**Mean nearest-neighbour distance, band gap, density and Fermi velocity for a set of crystals of space group I-4m2**

This section reports mean nearest-neighbour distance, band gap, density and Fermi velocity of 9 crystals of space group I-4m2, computed with r2SCAN+rVV10 in VASP.

```
crystal	mean nearest-neighbour distance (Å)	band gap (eV)	density (g/cm³)	mean Fermi velocity (×10⁵ m/s)
TlAgTe2	2.98	0.00	8.05	8.9
SiSn	2.77	0.00	5.69	13.0
MnFePd2	2.63	0.00	9.51	4.6
AlCuAu2	2.69	0.00	13.40	9.8
SiGe	2.57	0.00	4.96	13.7
GaSi	2.58	0.00	4.87	12.2
MnFePt2	2.65	0.00	14.60	4.7
TlAgSe2	2.73	0.00	7.92	5.4
AlCuAg2	2.74	0.00	8.50	10.9
```

The largest mean nearest-neighbour distance in the table belongs to TlAgTe2 (2.98 Å), the smallest to SiGe (2.57 Å). The mean nearest-neighbour distance and the density show no consistent trend with respect to each other here.